**Crystals that contain indium, calculated formation energy, mean nearest-neighbour distance and Fermi velocity**

Calculated values of formation energy, mean nearest-neighbour distance and Fermi velocity for 8 crystals that contain indium follow. Method: r2SCAN. Program: GPAW. Mean atomic masses follow from the formulas, not from the calculations.

| crystal | formation energy (eV/atom) | mean nearest-neighbour distance (Å) | mean atomic mass (u) | mean Fermi velocity (×10⁵ m/s) |
|---|---|---|---|---|
| In2Ni (antifluorite) | -0.20 | 2.666 | 96.1 | 10.101 |
| InBi (NiAs type) | 0.04 | 3.139 | 161.9 | 8.583 |
| InAg2Sn (Cmmm) | 0.09 | 3.086 | 112.3 | 11.969 |
| InPt3 (Cu3Au type) | -0.44 | 2.843 | 175.0 | 4.113 |
| MgGaIn2 (I-4m2) | -0.03 | 3.119 | 80.9 | 13.104 |
| LiIn2Rh (Heusler) | -0.51 | 2.803 | 84.9 | 9.472 |
| MgInAg2 (Heusler) | -0.17 | 2.898 | 88.7 | 14.649 |
| InAg (R-3m) | 0.01 | 2.966 | 111.3 | 12.039 |

Formation energy and mean nearest-neighbour distance tend to rise together: a higher formation energy mostly means a larger mean nearest-neighbour distance. Against this, In2Ni has a higher formation energy than InPt3 (-0.20 eV/atom against -0.44 eV/atom) but a smaller mean nearest-neighbour distance (2.666 Å against 2.843 Å). Of these crystals, InBi has the largest mean nearest-neighbour distance, at 3.139 Å, and In2Ni the smallest mean nearest-neighbour distance, at 2.666 Å.